### Point defects in crystals that contain tantalum: calculated density of states near the Fermi level, distance to the site's neighbours and substitution energy

We calculated the density of states near the Fermi level, distance to the site's neighbours and substitution energy of 7 point defects in crystals that contain tantalum with r2SCAN in the unnamed code. The results are collected in the table.

```
crystal      crystal structure                             defect  DOS within 0.4 eV of the Fermi level (states/eV per atom)  mean distance to neighbours (Å)  substitution energy (eV)
TaC                  rock salt         As-doped, cell of 54 atoms                                                      0.266                            2.195                      5.19
TaW2C                     R-3m         Bi-doped, cell of 28 atoms                                                      0.490                            3.009                      2.07
TiTaAl2                   P2/m         Cd-doped, cell of 36 atoms                                                      0.813                            2.932                      0.97
Ti2Ta2Si3Ge                 Pm         In-doped, cell of 32 atoms                                                      0.553                            2.808                      0.85
ZrTa2C3                  P-3m1         Ti-doped, cell of 24 atoms                                                      0.295                            2.260                      0.22
Ta5Te2                       –  Nb-doped, sheet, cell of 28 atoms                                                      0.639                            3.080                     -0.03
Ta2NbGe6                  C222         Ti-doped, cell of 36 atoms                                                      0.317                            2.776                     -0.69
```

The highest density of states near the Fermi level belongs to Cd-doped TiTaAl2 (0.813 states/eV per atom). The lowest belongs to As-doped TaC (0.266 states/eV per atom). As a tendency, the density of states near the Fermi level is higher for the crystals with a larger distance to the site's neighbours. The tendency fails for Bi-doped TaW2C and Cd-doped TiTaAl2. Although Bi-doped TaW2C has the larger distance to the site's neighbours, 3.009 Å against 2.932 Å, its density of states near the Fermi level of 0.490 states/eV per atom is lower than the 0.813 states/eV per atom of Cd-doped TiTaAl2.